The table below lists elastic constant C12, minimum optical phonon frequency and elastic constant C44 for 7 crystals that contain calcium. All values were calculated at the r2SCAN+rVV10 level with the unnamed code.

```
crystal,C12 (GPa),min. optical phonon at Γ (cm⁻¹),C44 (GPa)
CaHfAl2O6 (P4/mmm),134,-207,154.8
CaBe3O4 (I-42m),127,263,93.3
CaPd5Se (P4/mmm),117,87,44.7
Ca4Sb2O (I4/mmm),26,84,32.0
Ca4Bi2O (I4/mmm),25,63,28.5
Ca4As2O (I4/mmm),23,109,42.1
Ca4P2O (I4/mmm),22,110,44.2
```

In this table the elastic constant C12 is highest for CaHfAl2O6 and lowest for Ca4P2O, with values of 134 GPa and 22 GPa. A higher elastic constant C44 mostly goes with a higher elastic constant C12 in this set.

Ca4P2O and Ca4Sb2O do not follow this tendency. Ca4P2O has the higher elastic constant C44 (44.2 GPa against 32.0 GPa), but its elastic constant C12 (22 GPa) is lower than that of Ca4Sb2O (26 GPa). CaPd5Se and Ca4P2O have nearly the same elastic constant C44 (44.7 GPa and 44.2 GPa) but clearly different elastic constants C12 (117 GPa and 22 GPa). Replacing one element by the next one down its group does not shift the elastic constant C12 in a consistent direction: Ca4P2O 22 GPa, Ca4As2O 23 GPa, Ca4Sb2O 26 GPa, Ca4Bi2O 25 GPa. Negative entries in the phonon frequency table denote imaginary frequencies. Their presence shows that the structure is not stable in this form.